Band gap and effective electron mass for crystals of space group Cm

We calculated the band gap and effective electron mass of 9 crystals of space group Cm at the r2SCAN level with GPAW. The values are listed in the table below. Unlike the other columns, the mean atomic mass is obtained from the formula alone and not from the calculations.

```
crystal        band gap (eV)  electron mass (mₑ)  mean atomic mass (u)
LaY5Al2O12               5.0                0.60                  41.5
CdHgS2                   0.7                0.09                  94.3
MgCd2HgTe2S2             0.5                0.13                  96.1
Mg2CdGe3O6               1.7                0.52                  39.6
In6SbAsP4                0.4                0.04                  84.1
LaLu5Al2O12              4.6                0.41                  63.0
AlGa4InSb6               0.3                0.03                  95.9
Cd6SeS5                  1.4                0.14                  76.1
AlGa2In2SbAs4            0.6                0.05                  81.8
```

There is a broad tendency for the effective electron mass to increase with the band gap: entries with a larger band gap mostly show a larger effective electron mass. CdHgS2 and MgCd2HgTe2S2 depart from this trend: CdHgS2 has the larger band gap (0.7 eV against 0.5 eV), yet its effective electron mass is smaller (0.09 mₑ against 0.13 mₑ).

The band gap ranges from 0.3 eV for AlGa4InSb6 to 5.0 eV for LaY5Al2O12. Of the crystals listed, 3 contain oxygen. Their band gap averages 3.8 eV, whereas the remaining crystals average 0.7 eV.